We calculated the band gap, electron affinity and ionisation energy of 11 films that contain magnesium with r2SCAN+D3(BJ), using VASP. The results are summarized in the table. Before these calculations, all structures were relaxed with PBEsol.

| crystal | crystal structure | film | band gap (eV) | electron affinity (eV) | ionisation energy (eV) |
|---|---|---|---|---|---|
| CaMgSi(001) | Pnma | 16.5 Å | 0.2 | 2.38 | 2.62 |
| Li2MgPb(0001) | P6_3/mmc | 4.3 Å | 0.6 | 2.24 | 2.81 |
| YbMg2Sb2(0001) | P-3m1 | 7.4 Å | 1.8 | 2.25 | 4.04 |
| Mg2Si2SeO5(100) | – | 12 Å, Se at the surface | 1.2 | 2.92 | 4.16 |
| Mg2ZnCdO4(001) | – | 12 Å, Cd at the surface | 0.8 | 3.65 | 4.41 |
| Mg3Te2S(11-20) | P-3m1 | 10.0 Å | 1.0 | 3.83 | 4.85 |
| MgS(110) | rock salt | 9.2 Å | 2.0 | 3.12 | 5.13 |
| MgO(10-10) | wurtzite | 14.3 Å | 3.5 | 2.16 | 5.67 |
| MgZnO2(100) | Pmn2_1 | 9.8 Å | 2.6 | 3.32 | 5.94 |
| MgSe(10-10) | wurtzite | 11.0 Å | 3.3 | 3.27 | 6.53 |
| MgSiO3(100) | C2/m | 20.7 Å | 4.0 | 2.83 | 6.82 |

At 6.82 eV, the ionisation energy of MgSiO3(100) is the highest in the set. At the other end is CaMgSi(001), with 2.62 eV. On the whole, the ionisation energy and the band gap rise together: a higher ionisation energy mostly goes with a larger band gap. The trend does not hold for Mg2ZnCdO4(001) and YbMg2Sb2(0001). Although Mg2ZnCdO4(001) has a higher ionisation energy (4.41 eV versus 4.04 eV), its band gap is smaller, at 0.8 eV compared with 1.8 eV.